Calculated density of states near the Fermi level, work function and layer spacing of sheets that contain tungsten

Listed below are 15 sheets that contain tungsten with their density of states near the Fermi level, work function and layer spacing, as obtained from rev-vdW-DF2 calculations in VASP.

```
crystal,DOS within 0.2 eV of the Fermi level (states/eV per atom),work function (eV),layer spacing (Å)
TaWS4,0.46,6.08,6.0524
NbWSe4,0.56,5.62,6.4496
WTe2,0.18,4.65,7.0503
WMoTe4,0.21,4.69,7.0384
ReWMoS6,0.50,4.45,6.1284
VWMoS6,0.43,6.02,5.9858
Zr2TiWSe8,0.54,5.29,6.1259
TaWMo2S8,0.31,5.97,6.0397
ReWMo2S8,0.51,4.33,6.1531
NbW3Se4S4,0.39,5.79,6.2901
NbW3S8,0.33,6.05,6.0330
VWS4,0.53,6.08,6.0308
ReW2S6,0.52,4.24,6.1860
ReWS4,0.47,4.52,6.1774
NbWTe4,0.59,5.19,6.8963
```

Between density of states near the Fermi level and work function there is no evident correlation here. WTe2 has the lowest density of states near the Fermi level in the table, at 0.18 states/eV per atom. The highest density of states near the Fermi level, 0.59 states/eV per atom, is found for NbWTe4. Splitting the table into the 3 crystals that contain tellurium and the rest gives a mean density of states near the Fermi level of 0.33 states/eV per atom for the first group and 0.46 states/eV per atom for the second.